### Mean nearest-neighbour distance, surface energy and work function for films with (001) faces that contain germanium: calculated values

We computed mean nearest-neighbour distance, surface energy and work function with PBEsol in GPAW 26.7.0 for 10 films with (001) faces that contain germanium, and the table gives the results.

| crystal | crystal structure | film | mean nearest-neighbour distance (Å) | surface energy (J/m²) | work function (eV) |
|---|---|---|---|---|---|
| NbGe2(001) | I4/mmm | 17.0 Å | 2.687 | 1.4 | 4.212 |
| RhGe(001) | P2_13 | 4.9 Å | 2.466 | 1.3 | 4.564 |
| BaPtGe(001) | P2_13 | 10.1 Å | 2.641 | 1.0 | 3.050 |
| PtGe(001) | Pnma | 6.1 Å | 2.500 | 1.3 | 4.685 |
| Co2SiGe(001) | P2_1 | 9.0 Å | 2.279 | 2.2 | 4.594 |
| NiGe(001) | Pnma | 5.7 Å | 2.318 | 1.6 | 4.378 |
| TiGe2(001) | Fddd | 6.6 Å | 2.639 | 1.8 | 4.142 |
| Ge3Sn4(001) | C2/m | 18.4 Å | 2.845 | 0.4 | 4.243 |
| HfGe2(001) | Cmcm | 9.4 Å | 2.639 | 1.4 | 4.291 |
| WSiGe(001) | Cmcm | 11.5 Å | 2.561 | 2.2 | 4.434 |

For most of these crystals, a larger work function goes along with a smaller mean nearest-neighbour distance. The tendency does not hold for PtGe(001) compared with NiGe(001). Although the work function of PtGe(001) is larger, at 4.685 eV against 4.378 eV, its mean nearest-neighbour distance of 2.500 Å is larger than the 2.318 Å of NiGe(001). BaPtGe(001) and Ge3Sn4(001) form one more exception. Although Ge3Sn4(001) has the larger work function (4.243 eV, compared with 3.050 eV for BaPtGe(001)), the mean nearest-neighbour distance of Ge3Sn4(001) is larger, at 2.845 Å against 2.641 Å. The mean nearest-neighbour distance runs from 2.279 Å for Co2SiGe(001) up to 2.845 Å for Ge3Sn4(001).